The following values of minimum direct gap, ionisation energy and electron affinity were calculated for 6 films with (11-20) faces with BLYP, using VASP. The geometries used here had been relaxed with PBE.

| crystal | crystal structure | film | minimum direct gap (eV) | ionisation energy (eV) | electron affinity (eV) |
|---|---|---|---|---|---|
| MgSnAs2(11-20) | R3m | 8.6 Å | 0.6 | 4.87 | 4.3 |
| SnPbTe2(11-20) | R-3m | 9.2 Å | 0.8 | 4.39 | 3.6 |
| MgZnO2(11-20) | P3m1 | 9.9 Å | 2.1 | 5.63 | 3.5 |
| Pb5SeS4(11-20) | R-3m | 8.6 Å | 1.4 | 4.45 | 3.1 |
| CdTe(11-20) | wurtzite | 11.7 Å | 1.4 | 5.13 | 3.8 |
| CaCd2As2(11-20) | P-3m1 | 8.9 Å | 0.4 | 4.05 | 3.7 |

Crystals with a higher ionisation energy tend to have a larger minimum direct gap. The tendency does not hold for MgSnAs2(11-20) and SnPbTe2(11-20). The ionisation energy of MgSnAs2(11-20) is higher, 4.87 eV against 4.39 eV, but its minimum direct gap, 0.6 eV, is smaller than that of SnPbTe2(11-20), 0.8 eV.